# Table of minimum direct gap and ionisation energy for films that contain nitrogen

The table lists the minimum direct gap and ionisation energy of 9 films that contain nitrogen, calculated with r2SCAN+rVV10 in VASP. Crystal structures were taken from earlier PBE relaxations.

| crystal | crystal structure | film | minimum direct gap (eV) | ionisation energy (eV) |
|---|---|---|---|---|
| AlNO4(100) | I-4 | 6.9 Å | 2.692 | 7.3 |
| GaAlN2(11-20) | P3m1 | 6.3 Å | 2.538 | 6.1 |
| Si3N4(0001) | – | 7 Å, N at the surface | 2.252 | 6.0 |
| GaN(10-10) | wurtzite | 5.6 Å | 2.167 | 6.0 |
| MgZrN2(11-20) | R-3m | 9.7 Å | 1.808 | 4.1 |
| AlGaAsN(11-20) | R3m | 7.1 Å | 1.067 | 5.1 |
| Y2Sc2InN5(110) | I4/mmm | 7.1 Å | 0.759 | 3.6 |
| B2AsN(010) | C2/m | 5.2 Å | 0.604 | 5.5 |
| YScN2(110) | P4/mmm | 11.8 Å | 0.446 | 3.4 |

Crystals with a higher ionisation energy tend to have a larger minimum direct gap as well. Compared with MgZrN2(11-20), B2AsN(010) has a higher ionisation energy (5.5 eV versus 4.1 eV) and yet a smaller minimum direct gap (0.604 eV versus 1.808 eV). AlNO4(100) has the highest ionisation energy (7.3 eV) and YScN2(110) the lowest ionisation energy (3.4 eV).